# Computed band gaps of selected crystals that contain selenium

For 9 crystals that contain selenium, the band gaps given below were obtained from AM05 calculations performed in VASP 6.6.1. Structural relaxation preceded the calculations and was carried out with PBE. The mean atomic mass requires no calculation, since it is fixed by the chemical formula.

| crystal | structure | band gap (eV) | mean atomic mass (u) |
|---|---|---|---|
| Hg5Te3Se2 | R3m | 0.000 | 154.37 |
| WMoSe6 | P4mm | 0.000 | 94.20 |
| Li2GeSe3 | Cc | 1.583 | 53.90 |
| CsW2Se6 | Fd-3m | 0.000 | 108.27 |
| TaNbSe5 | Cm | 0.475 | 95.53 |
| ZnCdSe2 | Pmn2_1 | 0.683 | 83.93 |
| GaAgSeS | I2_12_12_1 | 0.530 | 72.16 |
| Na2WSe4 | P-62m | 0.159 | 77.96 |
| GeSb2Te3Se | Imm2 | 0.000 | 111.13 |

A mean band gap of 0.053 eV is found for the 3 crystals that contain tungsten, against 0.545 eV for the rest. For the majority of entries, a larger band gap is accompanied by a lower mean atomic mass. TaNbSe5 and WMoSe6 depart from this tendency. TaNbSe5 has the larger band gap (0.475 eV against 0.000 eV), yet its mean atomic mass (95.53 u) is higher than that of WMoSe6 (94.20 u).